Table of minimum optical phonon frequency, lattice parameter a and maximum zone-centre phonon frequency without LO shift for crystals of space group P3m1 that contain nitrogen

For 12 crystals of space group P3m1 that contain nitrogen, minimum optical phonon frequency, lattice parameter a and maximum zone-centre phonon frequency without LO shift were calculated with PBE in CP2K and are given in the table.

| crystal | min. optical phonon at Γ (cm⁻¹) | a (Å) | max. phonon at Γ, no LO shift (cm⁻¹) |
|---|---|---|---|
| InSbAsN | 66.2 | 4.20 | 430.3 |
| CdGeSbN | 59.4 | 3.98 | 593.8 |
| YScN2 | 218.9 | 3.87 | 525.0 |
| HgGeAsN | 46.4 | 3.86 | 606.6 |
| ScInPN | 90.8 | 3.84 | 454.7 |
| Al2GaP2N | 126.6 | 3.65 | 646.2 |
| Sc2InBN4 | -338.1 | 3.42 | 1189.2 |
| YAl2N3 | 83.9 | 3.30 | 759.2 |
| AlIn2AsN2 | 29.1 | 3.27 | 574.9 |
| InB2PN2 | 119.8 | 3.16 | 945.0 |
| Al2GaN3 | 163.4 | 3.15 | 762.5 |
| B3AsPN | 151.8 | 3.10 | 967.5 |

Of the crystals listed, InSbAsN had the largest lattice parameter a, 4.20 Å, and B3AsPN the smallest lattice parameter a, 3.10 Å. On the whole, a higher maximum zone-centre phonon frequency without LO shift went with a smaller lattice parameter a in this table. Against this tendency, CdGeSbN had a higher maximum zone-centre phonon frequency without LO shift than ScInPN (593.8 cm⁻¹ and 454.7 cm⁻¹) but a larger lattice parameter a (3.98 Å and 3.84 Å). The 3 crystals that contain boron had a mean lattice parameter a of 3.23 Å, the others one of 3.68 Å.

Imaginary phonon frequencies were listed in the table as negative numbers. Any such entry meant that the structure was not stable as it stood. Calculations of this kind do not show whether all of these crystals can be made, and some of them exist only on paper.